### Exercise: comparing volume per atom, Debye temperature and elastic constant C44 across crystals of four elements

In this exercise we look at 15 crystals of four elements. For each one, the volume per atom, Debye temperature and elastic constant C44 were calculated with PET-OMAD-S, using UPET 0.3.1.

| crystal | structure | volume per atom (Å³) | elastic Debye temperature (K) | C44 (GPa) |
|---|---|---|---|---|
| Hf4Ta2CN5 | P-3m1 | 11.16 | 474 | 127.11 |
| Ga8Bi2SbP5 | R3m | 23.61 | 261 | 26.04 |
| Zn2AlCuS4 | I-42m | 18.63 | 371 | 47.36 |
| La2ZnNiS6 | R-3 | 19.13 | 254 | 16.45 |
| AlGa2As2P | I-4m2 | 21.88 | 345 | 48.26 |
| Cd2SiGeP4 | I-4 | 21.51 | 343 | 46.17 |
| AlIn2Sb2N | I-4m2 | 25.24 | 232 | 29.99 |
| Cd5Te2Se2S | R3m | 29.74 | 176 | 12.85 |
| Al3In2As2P3 | R3m | 23.35 | 338 | 28.56 |
| Hg5Te2Se2S | R3m | 30.35 | 134 | 10.75 |
| TiNbAl2Ru4 | P4/mmm | 13.99 | 488 | 104.98 |
| AlGa2In2P5 | R3m | 22.26 | 351 | 31.51 |
| YAl2InAs4 | P4/mmm | 21.13 | 298 | 16.90 |
| Cs2AuPBr6 | P4/mmm | 30.53 | 167 | 8.77 |
| Zn2SiSnSb4 | I-4 | 28.95 | 233 | 33.90 |

- The Debye temperature ranges from 134 K for Hg5Te2Se2S up to 488 K for TiNbAl2Ru4.
- Now compare Debye temperature with volume per atom. On the whole, the crystals with a higher Debye temperature are the ones whose volume per atom is smaller.
- A departure from this is found for AlGa2In2P5 and La2ZnNiS6. Although the Debye temperature of AlGa2In2P5 is higher (351 K versus 254 K), its volume per atom is larger (22.26 Å³ versus 19.13 Å³).
- The mean Debye temperature is 346 K for the 7 crystals that contain aluminium and 255 K for those that do not.